**Gap between filled and empty levels, change in volume per atom and distance to the site's neighbours in sulfur-doped crystals that contain oxygen**

This table covers 9 sulfur-doped crystals that contain oxygen. For each, it gives the gap between filled and empty levels, change in volume per atom and distance to the site's neighbours. We calculated them with r2SCAN in VASP.

| crystal | crystal structure | defect | gap between filled and empty levels (eV) | change in volume (%) | mean distance to neighbours (Å) |
|---|---|---|---|---|---|
| Na5H7Se4O18 | P-1 | S-doped, cell of 34 atoms | 3.366 | 6.183 | 1.344 |
| AlCuO2 | P6_3/mmc | S-doped, cell of 32 atoms | 2.211 | 4.636 | 2.159 |
| TiGa4O8 | C2/m | S-doped, cell of 26 atoms | 2.773 | 4.074 | 2.207 |
| Rb2MoO4 | C2/m | S-doped, cell of 28 atoms | 3.689 | 4.909 | 2.215 |
| MgZn5O6 | C222 | S-doped, cell of 24 atoms | 1.374 | 4.365 | 2.232 |
| GaAgO2 | R-3m | S-doped, cell of 28 atoms | 1.086 | 4.165 | 2.285 |
| CuBiSeO | P4/nmm | S-doped, cell of 32 atoms | 0.585 | -0.864 | 2.363 |
| Li3NbO4 | I-43m | S-doped, cell of 32 atoms | 3.552 | 5.783 | 2.397 |
| Sr2In2O5 | Ima2 | S-doped, cell of 36 atoms | 1.528 | 2.458 | 2.459 |

S-doped Rb2MoO4 has the largest gap between filled and empty levels in the table, 3.689 eV. S-doped CuBiSeO has the smallest, 0.585 eV. In most cases, a larger change in volume per atom comes with a larger gap between filled and empty levels. S-doped Na5H7Se4O18 and S-doped Rb2MoO4 break the pattern. The change in volume per atom is 6.183 % for S-doped Na5H7Se4O18 and 4.909 % for S-doped Rb2MoO4. The gap between filled and empty levels is 3.366 eV for S-doped Na5H7Se4O18 and 3.689 eV for S-doped Rb2MoO4, so that of S-doped Na5H7Se4O18 is smaller. S-doped MgZn5O6 likewise goes against the tendency when set beside S-doped TiGa4O8. Its change in volume per atom of 4.365 % exceeds the 4.074 % of S-doped TiGa4O8. However, the gap between filled and empty levels of S-doped MgZn5O6 is smaller: 1.374 eV, against 2.773 eV for S-doped TiGa4O8.